Films that contain phosphorus: surface energy and band gap

The table holds 18 films that contain phosphorus with their surface energy and band gap, all calculated with PBEsol using the unnamed plane-wave code.

```
crystal            crystal structure    film  surface energy (J/m²)  band gap (eV)
MnFeP2(010)                   Pmn2_1  10.4 Å                   2.97            0.0
WP2(010)                      Cmc2_1  16.7 Å                   1.72            0.0
TaWMoP3(010)                    Amm2   9.7 Å                   2.73            0.0
AlIn2SbP2(100)                  Imm2   4.2 Å                   0.53            1.4
In6SbAs2P3(10-10)               P31m   6.4 Å                   0.55            0.9
ThNi2P2(100)                  P4/nmm   6.1 Å                   1.46            0.0
Ga2InAsP2(010)                  Imm2   6.0 Å                   0.86            0.0
NbNi4P2(001)                P4_2/mnm   8.8 Å                   2.37            0.0
TaAsP(010)                      C2/m   6.7 Å                   1.99            0.0
Al2GaAs2P(11-20)                P3m1   7.9 Å                   0.80            1.1
NaMnP(100)                    P4/nmm   5.6 Å                   1.15            0.0
In2PN(110)                    Pmc2_1  13.3 Å                   0.68            0.5
NiP2(001)                       Pa-3  10.8 Å                   1.23            0.0
AlGaIn2P4(010)                    Cm   8.0 Å                   0.77            1.3
Zr4P4C(100)                   I4/mmm   4.6 Å                   0.84            0.5
InP(110)                 zinc blende  22.8 Å                   0.69            0.9
Ga5AsP3N(100)                   Imm2   3.8 Å                   0.63            0.6
LaNi2P2(100)                  I4/mmm   7.9 Å                   1.46            0.0
```

Of all rows, MnFeP2(010) shows the highest surface energy, at 2.97 J/m². The lowest surface energy belongs to AlIn2SbP2(100), at 0.53 J/m². Where the surface energy is higher, the band gap is usually smaller. The rule is not strict. Compare Al2GaAs2P(11-20) and In2PN(110). The surface energy of Al2GaAs2P(11-20) is higher (0.80 J/m² against 0.68 J/m²), and still its band gap is larger (1.1 eV against 0.5 eV). AlGaIn2P4(010) and Ga5AsP3N(100) also go against the trend. AlGaIn2P4(010) has the higher surface energy of the two (0.77 J/m² against 0.63 J/m²), but its band gap is larger than that of Ga5AsP3N(100) (1.3 eV against 0.6 eV). The 6 crystals that contain indium have a mean surface energy of 0.68 J/m², the others one of 1.61 J/m².